The table lists the mean nearest-neighbour distances of 10 crystals of space group Pmm2, calculated with SevenNet-l3i5 in SevenNet 0.13.0. Mean atomic masses come from the formulas, not from the calculations.

```
crystal     mean nearest-neighbour distance (Å)  mean atomic mass (u)
SrCaHfTiO6                                 2.06                 45.00
W3SeO12                                    1.83                 51.40
AlGaCu6                                    2.59                 59.75
ZrTiPb2O6                                  2.05                 64.95
InBSbP                                     2.20                 69.59
ZrTiW2Si4                                  2.59                 77.39
Zr2TeN                                     2.54                 81.01
Cu5PdSn2                                   2.66                 82.70
Ni3Pd3Sn2                                  2.70                 91.59
Zn4PdPt3                                   2.64                119.15
```

Of all entries, Ni3Pd3Sn2 has the largest mean nearest-neighbour distance (2.70 Å) and W3SeO12 the smallest (1.83 Å). Across the table, the mean atomic mass tends to be higher in crystals whose mean nearest-neighbour distance is larger. Compare AlGaCu6 and InBSbP: the mean nearest-neighbour distance is 2.59 Å for AlGaCu6 and 2.20 Å for InBSbP, while the mean atomic mass is 59.75 u and 69.59 u. So the crystal with the larger mean nearest-neighbour distance here has the lower mean atomic mass. Cu5PdSn2 and Zn4PdPt3 show that a similar mean nearest-neighbour distance need not mean a similar mean atomic mass. The mean nearest-neighbour distances are 2.66 Å and 2.64 Å, the mean atomic masses 82.70 u and 119.15 u.